# Table of minimum direct gaps for crystals that contain cadmium

The table lists minimum direct gaps for 12 crystals that contain cadmium, calculated with PBEsol in FLEUR MaX-R8.1. All structures had been relaxed with PBE before these calculations. Mean atomic mass is not a calculated result. It follows from the formula.

| crystal | structure | mean atomic mass (u) | minimum direct gap (eV) |
|---|---|---|---|
| Cd5Te2S3 | I-4m2 | 91 | 0.32 |
| TiCdCu2Te4 | I-42m | 100 | 0.39 |
| ZnCd3Se4 | P3m1 | 90 | 0.44 |
| CdTe | wurtzite | 120 | 0.51 |
| Cd5SeS4 | R3m | 77 | 0.55 |
| MgCd2Se3 | I-4m2 | 81 | 0.95 |
| CdS | wurtzite | 72 | 0.96 |
| Zn2Cd2SeS3 | P3m1 | 66 | 0.96 |
| MgCd2Te3 | I-4m2 | 105 | 0.99 |
| CdZnS2 | P-4m2 | 60 | 1.23 |
| MgCd2S3 | I-4m2 | 58 | 1.52 |
| Ba3CdF8 | Pm-3m | 56 | 4.60 |

Minimum direct gap tends to be smaller where mean atomic mass is higher. One exception: the mean atomic mass of MgCd2Te3 is higher than that of Cd5SeS4, 105 u against 77 u, yet its minimum direct gap, 0.99 eV, is larger than 0.55 eV. CdTe and Cd5Te2S3 give another counterexample. The mean atomic mass of CdTe, 120 u, is higher than the 91 u of Cd5Te2S3, while the minimum direct gap of CdTe, 0.51 eV, is larger than the 0.32 eV of Cd5Te2S3. Minimum direct gap is not monotonic down the group (MgCd2S3 1.52 eV, MgCd2Se3 0.95 eV, MgCd2Te3 0.99 eV).